**Formation energy and density computed for crystals of space group R-3m that contain silver**

Calculations with PET-OMat-S in UPET gave the formation energy and density of the 8 crystals of space group R-3m that contain silver listed here.

| crystal | formation energy (eV/atom) | density (g/cm³) |
|---|---|---|
| DyAgS2 | -1.2931 | 6.4 |
| InAgSeS | -0.3391 | 6.4 |
| BaGaAg2 | -0.2646 | 6.4 |
| NbAgN2 | -0.1501 | 7.4 |
| Al2Cu5Ag | -0.1190 | 7.5 |
| AlAg | -0.0549 | 6.6 |
| Co2Ni2Ag | 0.2185 | 9.3 |
| AgMo | 0.5301 | 10.2 |

Crystals with a higher density tended to have a higher formation energy as well. The tendency did not hold for NbAgN2 and AlAg. With a higher density (7.4 g/cm³ against 6.6 g/cm³), NbAgN2 nevertheless had the lower formation energy of the two (-0.1501 eV/atom against -0.0549 eV/atom). No crystal in the table exceeded AgMo in formation energy, which came to 0.5301 eV/atom, and none fell below DyAgS2, at -1.2931 eV/atom.